# Crystals that contain indium: mean nearest-neighbour distance and formation energy

The mean nearest-neighbour distance and formation energy given here for 10 crystals that contain indium are calculated values (rev-vdW-DF2, VASP). Mean atomic masses were computed from the formula of each crystal and are not results of the calculations.

| crystal | mean nearest-neighbour distance (Å) | formation energy (eV/atom) | mean atomic mass (u) |
|---|---|---|---|
| KInH2O2 (Amm2) | 1.44 | -1.089 | 31.3 |
| InB5P6 (Amm2) | 1.90 | 0.263 | 29.6 |
| In2PN (P3m1) | 2.28 | 0.071 | 68.7 |
| GaInSeS (Cm) | 2.47 | -0.574 | 73.9 |
| InAuAsCl (P3m1) | 2.63 | -0.165 | 105.5 |
| In8Se7S (R3m) | 2.64 | -0.492 | 94.0 |
| GaIn3Te2SeS (P3m1) | 2.68 | -0.373 | 97.6 |
| In2TeSe (Cm) | 2.73 | -0.377 | 109.1 |
| In2TeSe (P3m1) | 2.77 | -0.369 | 109.1 |
| In2Ge2Te5 (P-3m1) | 2.94 | -0.172 | 112.5 |

With some exceptions, the crystals with a larger mean nearest-neighbour distance are also those with a higher mean atomic mass. Compared with KInH2O2, InB5P6 has a larger mean nearest-neighbour distance (1.90 Å against 1.44 Å) and nevertheless a lower mean atomic mass (29.6 u against 31.3 u). The mean nearest-neighbour distance ranges from 1.44 Å for KInH2O2 to 2.94 Å for In2Ge2Te5.